**Computed mean nearest-neighbour distances for a set of crystals of three elements**

This entry collects mean nearest-neighbour distances for 8 crystals of three elements. The values come from rev-vdW-DF2 calculations carried out in VASP 6.6.1. The mean atomic mass is not a calculated result but follows directly from the formula.

```
crystal,structure,mean nearest-neighbour distance (Å),mean atomic mass (u)
CrWO6,P4/n,1.7287,41.5
GeSn2C3,P3m1,1.9851,57.7
Al3B5As8,Pmm2,2.0424,45.9
ZnSnS2,P-6m2,2.4281,62.1
CdSiSe2,P-6m2,2.5310,74.6
Zr2SeS3,P-3m1,2.5882,59.6
PtSn3Se8,P-3m1,2.6952,98.6
PbSnS2,R-3m,2.9287,97.5
```

The mean nearest-neighbour distance and the mean atomic mass tend to go up and down together across the table. GeSn2C3 and Al3B5As8 run against this trend. The mean atomic mass of GeSn2C3 is higher (57.7 u versus 45.9 u), while its mean nearest-neighbour distance is smaller (1.9851 Å versus 2.0424 Å). The mean nearest-neighbour distance ranges from 1.7287 Å for CrWO6 to 2.9287 Å for PbSnS2.